Calculated elastic constant C11 and minimum optical phonon frequency of crystals that contain zirconium

The elastic constant C11 and minimum optical phonon frequency of 7 crystals that contain zirconium are given in the table below. None of these values is measured: each was calculated with PBEsol in VASP 6.6.1.

| crystal | C11 (GPa) | min. optical phonon at Γ (cm⁻¹) |
|---|---|---|
| Li2ZrWO6 (P4/m) | 216 | -258.47 |
| ZrHfSn2O8 (P-4m2) | 314 | 38.61 |
| ZrSiTe (P4/nmm) | 201 | 84.99 |
| Zr3Au (Pm-3n) | 243 | 88.86 |
| ZrHf3N4 (P4/mmm) | 499 | 107.94 |
| ZrHfC2 (P4/mmm) | 478 | 185.62 |
| ZrAlAu (half-Heusler) | 192 | 194.53 |

Knowing the minimum optical phonon frequency of a crystal in this table does not say much about its elastic constant C11.

Where the table gives a negative phonon frequency, this is to be understood as an imaginary one, and it implies that the crystal is not stable in the structure shown.